Below are 9 crystals of two elements. We calculated their densities of states near the Fermi level with MVS, using VASP. We did not relax the structures with the same method. The relaxation was done before, with r2SCAN. Note the difference: the mean atomic mass is not computed. It is fixed by the formula.

| crystal | structure | mean atomic mass (u) | DOS within 0.2 eV of the Fermi level (states/eV per atom) |
|---|---|---|---|
| NiMo | Pmma | 77.3 | 0.9 |
| Y6O | P-31m | 78.5 | 1.3 |
| Pd3C | R-3c | 82.8 | 0.4 |
| Ag5Sn | R32 | 109.7 | 0.3 |
| Al3Ir2 | P-3m1 | 93.1 | 0.5 |
| Co3C | R-3c | 47.2 | 1.0 |
| Ti6O | P-31m | 43.3 | 0.6 |
| Fe3C | R-3c | 44.9 | 0.6 |
| CdPd | CsCl type | 109.4 | 0.4 |

Ag5Sn has the lowest density of states near the Fermi level of all entries. Y6O has the highest density of states near the Fermi level. As a rule, a higher density of states near the Fermi level comes with a lower mean atomic mass. There may be exceptions. The trend is not strict. For Y6O the density of states near the Fermi level is 1.3 states/eV per atom, for Ti6O it is 0.6 states/eV per atom. So Y6O has the higher density of states near the Fermi level. But the mean atomic mass of Y6O (78.5 u) is higher than that of Ti6O (43.3 u).